Density of states at the Fermi level and work function of films that contain tantalum

The following table gathers 9 films that contain tantalum. For each of them, the density of states at the Fermi level and work function were obtained by calculation with PBEsol in the unnamed code.

<table>
<tr><th>crystal</th><th>crystal structure</th><th>film</th><th>DOS at the Fermi level (states/eV per atom)</th><th>work function (eV)</th></tr>
<tr><td>Ta2Nb3Si5C10(11-20)</td><td>–</td><td>8 Å, Ta at the surface</td><td>0.242</td><td>4.18</td></tr>
<tr><td>TaNbN2(11-20)</td><td>P-6m2</td><td>8.9 Å</td><td>0.278</td><td>4.06</td></tr>
<tr><td>TaNbSe8(110)</td><td>P422</td><td>16.7 Å</td><td>0.307</td><td>4.03</td></tr>
<tr><td>Ti2TaVSi4(010)</td><td>–</td><td>10 Å, V at the surface</td><td>0.445</td><td>4.31</td></tr>
<tr><td>HfTi2TaSi4(010)</td><td>–</td><td>10 Å, Hf at the surface</td><td>0.718</td><td>3.87</td></tr>
<tr><td>ScTaRu2(110)</td><td>Heusler</td><td>11.1 Å</td><td>0.751</td><td>4.33</td></tr>
<tr><td>TiTaSi2(010)</td><td>Pmc2_1</td><td>5.0 Å</td><td>1.048</td><td>4.49</td></tr>
<tr><td>Ta5Nb(100)</td><td>P2/m</td><td>11.3 Å</td><td>1.120</td><td>4.07</td></tr>
<tr><td>ZrTa(010)</td><td>Cmmm</td><td>14.3 Å</td><td>1.529</td><td>4.08</td></tr>
</table>

Between the density of states at the Fermi level and the work function no clear relation can be seen in this table.